The table below gives the effective electron mass and minimum direct gap for 9 crystals of two elements. All numbers come from LDA+SOC calculations run in GPAW 26.7.0. The structures used here come from an earlier relaxation with r2SCAN+D3(BJ).

```
crystal  structure  electron mass (mₑ)  minimum direct gap (eV)
Na2S        rutile                 0.3                      1.8
BeBr2         Ibam                 0.3                      4.9
H2S         P4_2nm                 0.4                      4.2
Cs2S        rutile                 0.4                      0.9
Li2S        rutile                 0.5                      2.6
BeCl2         Ibam                 0.6                      6.3
BeI2          Ibam                 0.9                      3.5
SeO2          Aea2                 1.3                      1.9
SO2           Aea2                 2.5                      3.2
```

In this table, the minimum direct gap and the effective electron mass are not clearly related.